## Table: mean nearest-neighbour distance, density and formation energy for crystals of space group P-42m

This page gives calculated mean nearest-neighbour distance, density and formation energy for 12 crystals of space group P-42m. The calculations were done in CP2K at the LDA level.

<table>
<tr><th>crystal</th><th>mean nearest-neighbour distance (Å)</th><th>density (g/cm³)</th><th>formation energy (eV/atom)</th></tr>
<tr><td>Al4SbAsP2</td><td>2.4188</td><td>3.38</td><td>-0.44</td></tr>
<tr><td>AlGaIn2P4</td><td>2.4017</td><td>4.20</td><td>-0.36</td></tr>
<tr><td>Si5Sn2Pb</td><td>2.4512</td><td>4.96</td><td>0.20</td></tr>
<tr><td>Ga4SbAsP2</td><td>2.4085</td><td>5.02</td><td>-0.28</td></tr>
<tr><td>AlGaIn2As4</td><td>2.4917</td><td>5.24</td><td>-0.29</td></tr>
<tr><td>Al2GaInN4</td><td>1.9301</td><td>5.28</td><td>-1.08</td></tr>
<tr><td>Ga4Sb2AsP</td><td>2.4552</td><td>5.38</td><td>-0.22</td></tr>
<tr><td>In4SbAsP2</td><td>2.5928</td><td>5.39</td><td>-0.16</td></tr>
<tr><td>In5CuSe8</td><td>2.5139</td><td>5.69</td><td>-0.48</td></tr>
<tr><td>Zn5CdAs4</td><td>2.5104</td><td>6.03</td><td>0.11</td></tr>
<tr><td>CaCdHg6S8</td><td>2.5296</td><td>6.62</td><td>-0.53</td></tr>
<tr><td>Hg4Te2SeS</td><td>2.6300</td><td>8.07</td><td>-0.17</td></tr>
</table>

In terms of density, Al4SbAsP2 sits at the low end with 3.38 g/cm³ and Hg4Te2SeS at the high end with 8.07 g/cm³. On the whole, the mean nearest-neighbour distance and the density go up together: a larger mean nearest-neighbour distance tends to come with a higher density.

Al4SbAsP2 and Al2GaInN4 go the other way. Although the mean nearest-neighbour distance of Al4SbAsP2 (2.4188 Å) is larger than that of Al2GaInN4 (1.9301 Å), the density of Al4SbAsP2 (3.38 g/cm³) is lower than that of Al2GaInN4 (5.28 g/cm³). Likewise, In4SbAsP2 has the larger mean nearest-neighbour distance when set against Zn5CdAs4 (2.5928 Å and 2.5104 Å), yet its density is lower, with 5.39 g/cm³ for In4SbAsP2 and 6.03 g/cm³ for Zn5CdAs4. Down the group, the density climbs step by step: Al4SbAsP2 3.38 g/cm³, Ga4SbAsP2 5.02 g/cm³, In4SbAsP2 5.39 g/cm³.